**Calculated volume per atom and density for crystals of three elements**

The volume per atom and density of 11 crystals of three elements were calculated with PET-OMAD-S, using UPET 0.3.1, and are given in the table. The mean atomic mass is fixed by the formula and is not a result of the runs.

```
crystal      structure  volume per atom (Å³)  mean atomic mass (u)  density (g/cm³)
BaSrHg10        P6/mmm                26.639                   186            11.59
TiRhSb    half-Heusler                18.599                    91             8.11
SnPb3Se4           R3m                28.101                   132             7.80
WMo2Sn6           C222                19.087                   121            10.52
Ta2Nb3P5          Amm2                15.500                    80             8.52
Cd4SeS3             Pm                25.532                    78             5.08
GaIn3N4             Cm                14.437                    59             6.76
PbSbS2        P6_3/mmc                26.208                    98             6.23
ScInN2              C2                11.884                    47             6.56
RbCd4As3          R-3m                26.482                    95             5.96
CuPtSn2           Pnnm                19.162                   124            10.75
```

The volume per atom of SnPb3Se4, 28.101 Å³, is the largest in the table. That of ScInN2, 11.884 Å³, is the smallest. Crystals with a higher mean atomic mass mostly have a larger volume per atom, with some exceptions. CuPtSn2 and RbCd4As3 go against this: CuPtSn2 has the higher mean atomic mass (124 u against 95 u) but the smaller volume per atom (19.162 Å³ against 26.482 Å³).